Table of density, volume per atom, Fermi velocity and density of states near the Fermi level, crystals of three elements

Below are the density, volume per atom, Fermi velocity and density of states near the Fermi level of 10 crystals of three elements, each obtained from an r2SCAN calculation in the unnamed plane-wave code.

| crystal | structure | density (g/cm³) | volume per atom (Å³) | mean Fermi velocity (×10⁵ m/s) | DOS within 0.2 eV of the Fermi level (states/eV per atom) |
|---|---|---|---|---|---|
| AgPd2Sn | Heusler | 10.915 | 16.7 | 9.98 | 0.362 |
| Ni2SbAs | P-6m2 | 8.330 | 15.7 | 6.28 | 0.459 |
| CuPbS2 | P4/mmm | 6.786 | 20.5 | 5.04 | 0.554 |
| TaMoN2 | Pmm2 | 12.131 | 10.4 | 4.54 | 0.375 |
| ZrAlC2 | R-3m | 5.132 | 11.5 | 4.52 | 0.572 |
| LuYIn2 | Heusler | 8.006 | 25.6 | 4.44 | 0.532 |
| HfTaC | R3m | 13.707 | 15.0 | 4.36 | 0.585 |
| ZrTi2O | Cmmm | 5.688 | 14.8 | 3.13 | 0.574 |
| VWC2 | Pmm2 | 10.916 | 9.8 | 2.94 | 0.717 |
| SmLuIn2 | Heusler | 8.508 | 27.1 | 1.39 | 2.270 |

For AgPd2Sn the Fermi velocity is 9.98 ×10⁵ m/s, the highest Fermi velocity listed. For SmLuIn2 it is 1.39 ×10⁵ m/s, the lowest Fermi velocity listed. In most cases, the density of states near the Fermi level is lower where the Fermi velocity is higher. Compare Ni2SbAs and TaMoN2: Fermi velocity 6.28 ×10⁵ m/s against 4.54 ×10⁵ m/s, density of states near the Fermi level 0.459 states/eV per atom against 0.375 states/eV per atom. Despite the higher Fermi velocity, Ni2SbAs has the higher density of states near the Fermi level.